### Mean nearest-neighbour distance, surface energy and minimum direct gap for a set of films with (110) faces that contain selenium

The following table gives the calculated mean nearest-neighbour distance, surface energy and minimum direct gap for each of 14 films with (110) faces that contain selenium. All values were obtained with PBEsol in the unnamed code.

```
crystal,crystal structure,film,mean nearest-neighbour distance (Å),surface energy (J/m²),minimum direct gap (eV)
Bi2SeO6(110),Ccce,5.3 Å,1.87,0.254,2.96
BaSe(110),rock salt,9.3 Å,3.12,0.638,2.02
KNaSe(110),half-Heusler,12.9 Å,3.03,0.243,1.94
PbSe(110),rock salt,4.4 Å,2.82,0.278,1.72
MgSe(110),rock salt,7.8 Å,2.57,0.758,1.27
SnSeS(110),Imma,5.3 Å,2.52,0.334,1.10
InCuSe2(110),I-42d,6.1 Å,2.40,0.392,0.95
Pb2SeS(110),P2/m,7.4 Å,2.74,0.435,0.89
GaCuSe2(110),I-42d,5.9 Å,2.36,0.399,0.88
CuBSe2(110),I-42d,5.6 Å,2.08,0.346,0.68
Pb5Te4Se(110),I4/mmm,9.6 Å,3.09,0.223,0.66
SnPb4Se5(110),I4/mmm,9.1 Å,2.94,0.302,0.52
Cu4SeO(110),P-43m,13.2 Å,1.97,0.122,0.42
Cs2Pt3Se2S2(110),Fmm2,5.6 Å,2.53,0.744,0.31
```

The minimum direct gap ranges from 0.31 eV for Cs2Pt3Se2S2(110) to 2.96 eV for Bi2SeO6(110). For these crystals, knowing the mean nearest-neighbour distance tells us little about the minimum direct gap. The mean nearest-neighbour distance hardly distinguishes BaSe(110) (3.12 Å) from Pb5Te4Se(110) (3.09 Å). The minimum direct gap, however, does: 2.02 eV for BaSe(110), 0.66 eV for Pb5Te4Se(110).